For this table we took 11 crystals of space group Imm2 that contain tin and ran LDA calculations in CP2K to get their density of states near the Fermi level, density and mean nearest-neighbour distance. We did not compute the mean atomic mass. We just read it off the chemical formula.

| crystal | DOS within 0.2 eV of the Fermi level (states/eV per atom) | density (g/cm³) | mean nearest-neighbour distance (Å) | mean atomic mass (u) |
|---|---|---|---|---|
| SiGe3Sn2 | 0.0 | 5.37 | 2.49 | 81 |
| Si3Ge3Sn4 | 0.0 | 5.12 | 2.51 | 78 |
| Si2GeSn2 | 0.0 | 4.89 | 2.47 | 73 |
| Si3Sn2 | 0.1 | 4.38 | 2.48 | 64 |
| SiGe5Sn4 | 0.1 | 5.56 | 2.53 | 87 |
| GeSn | 0.1 | 5.83 | 2.57 | 96 |
| MgCd2Sn2S5 | 0.1 | 5.23 | 2.69 | 65 |
| Cd2SnSeS2 | 0.2 | 6.28 | 2.73 | 81 |
| Zn2SnSeS2 | 0.2 | 5.82 | 2.54 | 65 |
| Si4SnC | 0.2 | 3.79 | 2.18 | 41 |
| Si2SnC3 | 0.3 | 4.27 | 1.81 | 35 |

Crystals whose mean nearest-neighbour distance was larger usually had a density that was higher as well, with some exceptions. An exception we marked was MgCd2Sn2S5. Its mean nearest-neighbour distance of 2.69 Å was larger than the 2.53 Å of SiGe5Sn4, but its density of 5.23 g/cm³ came out lower than the 5.56 g/cm³ of SiGe5Sn4.